For 8 point defects in crystals that contain caesium I ran r2SCAN calculations in VASP 6.6.1. The table shows the resulting maximum shift of a host atom, outward shift of the neighbours, maximum gap near the Fermi level and defect formation energy.

```
crystal    crystal structure                                     defect  max. shift of a host atom (Å)  mean outward shift of neighbours (Å)  max. gap near the Fermi level (eV)  defect formation energy (eV)
Cs2ReCl6               Fm-3m               Re vacancy, cell of 35 atoms                          0.648                                  0.65                                0.68                           8.2
CsSrCl3                 Cmcm               Sr vacancy, cell of 29 atoms                          1.113                                  0.40                                4.34                          10.4
Cs2SnI6                Fm-3m                I vacancy, cell of 35 atoms                          0.269                                  0.27                                1.92                           0.9
Cs2AgBiF6              Fm-3m               Cs vacancy, cell of 29 atoms                          0.164                                  0.10                                3.36                           4.5
CsRbPdCl6              F-43m               Cl vacancy, cell of 35 atoms                          0.172                                  0.04                                0.83                           1.1
CsRbH2                P4/mmm        Rb-on-Cs antisite, cell of 32 atoms                          0.060                                 −0.06                                2.85                           0.1
CsGaS2                  C2/c                S vacancy, cell of 31 atoms                          0.290                                 −0.18                                2.71                           2.7
CsP2H5O8                 P-1  O vacancy (site 7 of 8), cell of 31 atoms                          1.054                                 −1.02                                6.42                           3.6
```

I see a tendency for a larger maximum shift of a host atom to come with a higher defect formation energy, with a few entries that don't follow it. It doesn't hold for every pair. For the I vacancy in Cs2SnI6 I get a maximum shift of a host atom of 0.269 Å and a defect formation energy of 0.9 eV, for the Cs vacancy in Cs2AgBiF6 a maximum shift of a host atom of 0.164 Å and a defect formation energy of 4.5 eV, so the I vacancy in Cs2SnI6 has the larger maximum shift of a host atom but its defect formation energy is lower. I get the largest maximum shift of a host atom for the Sr vacancy in CsSrCl3, 1.113 Å, and the smallest maximum shift of a host atom for the Rb-on-Cs antisite in CsRbH2, 0.060 Å.

All defects here are neutral, with energies given for atoms exchanged with the pure elements.